Young's modulus and elastic constant C12 of crystals that contain barium, calculated values

Using GPAW at the LDA level, I obtained the Young's modulus and elastic constant C12 of 13 crystals that contain barium, as listed below.

| crystal | Young's modulus (GPa) | C12 (GPa) |
|---|---|---|
| BaGeO3 (cubic perovskite) | 316.1 | 115.8 |
| Ba2TaAsO6 (Fm-3m) | 211.8 | 106.1 |
| BaSnO3 (cubic perovskite) | 260.4 | 95.5 |
| BaPd2P2 (I4/mmm) | 138.2 | 84.7 |
| BaPdAs (P-6m2) | 75.4 | 80.5 |
| Ba2AgAuBi2 (P-6m2) | 66.6 | 49.9 |
| BaAgAs (P6_3/mmc) | 87.6 | 42.2 |
| Ba2SnS3 (P-3m1) | 69.5 | 30.8 |
| BaCa2Sb2 (P-3m1) | 47.6 | 28.2 |
| BaCa2Bi2 (P-3m1) | 43.7 | 25.4 |
| BaLiAs (P-6m2) | 64.5 | 24.7 |
| BaMg2Bi2 (P-3m1) | 59.9 | 22.5 |
| BaLiAs (P6_3/mmc) | 74.6 | 18.7 |

In this table BaGeO3 has the highest elastic constant C12, 115.8 GPa, and BaLiAs (P6_3/mmc) the lowest, 18.7 GPa. Crystals with a higher elastic constant C12 mostly have a higher Young's modulus as well. I note an exception in BaCa2Sb2 and BaLiAs (P6_3/mmc): BaCa2Sb2 has the higher elastic constant C12 (28.2 GPa, against 18.7 GPa for BaLiAs (P6_3/mmc)), while its Young's modulus of 47.6 GPa is lower than the 74.6 GPa of BaLiAs (P6_3/mmc). A further exception is BaCa2Bi2 against BaMg2Bi2: BaCa2Bi2 has the higher elastic constant C12 (25.4 GPa versus 22.5 GPa), but its Young's modulus is lower, at 43.7 GPa compared with 59.9 GPa. I average the elastic constant C12 separately: 105.8 GPa for the 3 crystals that contain oxygen, and 40.8 GPa for the rest.